Table of density and volume per atom for crystals that contain magnesium

Each of the 9 crystals that contain magnesium in this table comes with its density and volume per atom, as calculated with PBE in VASP.

| crystal | density (g/cm³) | volume per atom (Å³) |
|---|---|---|
| MgI (zinc blende) | 2.627 | 47.78 |
| Mg3S2 (P6/mmm) | 1.180 | 38.56 |
| Mg3Te (P6/mmm) | 2.517 | 33.07 |
| MgSn4N (P6/mmm) | 6.074 | 23.38 |
| Tm2MgC2 (Pmmn) | 7.448 | 17.22 |
| Mg2O (P1) | 2.193 | 16.31 |
| Mg3Si2N (P-4m2) | 2.445 | 16.20 |
| MgSi2N (R-3m) | 2.598 | 15.10 |
| Mg2Si3N3 (P-6m2) | 3.063 | 11.85 |

- No crystal in the table exceeds the density of Tm2MgC2, at 7.448 g/cm³, and none falls below that of Mg3S2, at 1.180 g/cm³.
- There is no clear trend linking density and volume per atom among these crystals.
- The density of a crystal is its mean atomic mass divided by its volume per atom. For a mass in u and a volume in Å³, multiply by 1.6605 to express this in g/cm³.
- With 2.627 g/cm³ and 2.598 g/cm³, MgI and MgSi2N are almost twins in density. Their volume per atom is another matter: 47.78 Å³ for MgI, 15.10 Å³ for MgSi2N.